### A table of electron affinity and minimum direct gap for films with (100) faces

Collected here are 12 films with (100) faces together with their electron affinity and minimum direct gap, as calculated in VASP 6.6.1 with r2SCAN.

```
crystal          crystal structure    film  electron affinity (eV)  minimum direct gap (eV)
SrHfO3(100)                   Pnma   5.8 Å                   1.441                     3.73
Ca3H2I4(100)                I4/mmm  13.4 Å                   3.361                     3.00
Cd5SeS4(100)                  Imm2   4.2 Å                   3.720                     2.45
In3AsP2(100)                  Imm2   4.2 Å                   3.500                     2.06
Zn5TeSe2S2(100)               Imm2   6.0 Å                   3.486                     1.93
Zn5TeS4(100)                 I-4m2   5.9 Å                   3.451                     1.85
Ga3As2P(100)                 I-4m2   8.0 Å                   3.976                     1.68
YSc2InN4(100)               I4/mmm   7.0 Å                   2.388                     1.48
Ag2S3(100)                    Fdd2   6.0 Å                   4.659                     1.32
In2CuAsSe2(100)              I-4m2   4.2 Å                   4.152                     0.74
PbO2(100)                   rutile  10.0 Å                   7.332                     0.69
SnSiO4(100)                 Pmn2_1   4.4 Å                   6.738                     0.28
```

The electron affinity and the minimum direct gap largely run against each other: a larger electron affinity usually comes with a smaller minimum direct gap. Not every pair fits, however. Compared with YSc2InN4(100), Cd5SeS4(100) has the larger electron affinity, 3.720 eV against 2.388 eV, and still its minimum direct gap of 2.45 eV is larger than the 1.48 eV of YSc2InN4(100). Among these crystals, SnSiO4(100) has the smallest minimum direct gap, 0.28 eV, and SrHfO3(100) the largest, 3.73 eV.